# Calculated formation energy and minimum direct gap of crystals that contain tellurium

The table contains 14 crystals that contain tellurium. For each crystal it shows the formation energy and minimum direct gap, calculated with PBE in VASP 6.6.1.

```
crystal         structure  formation energy (eV/atom)  minimum direct gap (eV)
KNaTe2H2               Pm                      -0.422                     2.16
Sc2CdTe4              I-4                      -0.792                     1.67
Sc2Ag2TeSe3          Fmm2                      -0.894                     1.35
Mg4PTe2Br            Pmm2                      -0.826                     1.33
Mg6CdTe5Se2           R3m                      -0.902                     1.31
ScCoTe       half-Heusler                      -0.786                     1.20
MgZn5Te6               Cm                      -0.520                     1.15
Lu4Te3O3               Cm                      -2.420                     0.97
ZnSn3Te3Se            R3m                      -0.235                     0.66
BeCd2HgTe4             Pm                      -0.322                     0.56
SnPbTeSe              R3m                      -0.417                     0.24
Zn6TeSe2S3           P3m1                      -0.672                     0.24
Zn6Te2SeS3           P3m1                      -0.615                     0.19
SrHgTeO              Cmcm                      -1.061                     0.16
```

The largest minimum direct gap in the table belongs to KNaTe2H2 (2.16 eV), and the smallest to SrHgTeO (0.16 eV). Knowing the formation energy of a crystal in this table does not tell us much about its minimum direct gap.

Split the table in two groups. The 3 crystals that contain scandium have a mean minimum direct gap of 1.41 eV, and all others have a mean of 0.82 eV. For KNaTe2H2 and SnPbTeSe, the formation energy is -0.422 eV/atom and -0.417 eV/atom, respectively, which is nearly the same. The minimum direct gap is 2.16 eV and 0.24 eV, which is clearly different.